**Calculated maximum zone-centre phonon frequency without LO shift, volume per atom and shear modulus for crystals of space group C2/m that contain copper**

Below are the maximum zone-centre phonon frequency without LO shift, volume per atom and shear modulus for 10 crystals of space group C2/m that contain copper. All values were calculated with PET-OMat-S using UPET.

| crystal | max. phonon at Γ, no LO shift (cm⁻¹) | volume per atom (Å³) | shear modulus (GPa) |
|---|---|---|---|
| Cu3Au2 | 201.1 | 14.37 | 27.10 |
| Zn2Cu5 | 218.4 | 12.47 | 39.26 |
| Ba3Cu2As4 | 229.1 | 27.98 | 23.76 |
| NiCu3Ag2 | 230.2 | 13.62 | 38.82 |
| Cu3Ir | 242.5 | 12.67 | 56.70 |
| Ni3Cu5Pt2 | 259.2 | 12.29 | 71.08 |
| CoCu2 | 272.8 | 11.49 | 62.09 |
| CoNiCu | 280.1 | 11.14 | 76.82 |
| Al5Cu4Au | 377.1 | 14.74 | 54.86 |
| Na2Cu2MoO6 | 707.4 | 12.68 | 38.36 |

A larger volume per atom mostly goes with a lower shear modulus in this table. Compare Al5Cu4Au with Na2Cu2MoO6. The volume per atom of Al5Cu4Au is larger (14.74 Å³ against 12.68 Å³), while its shear modulus is higher (54.86 GPa against 38.36 GPa).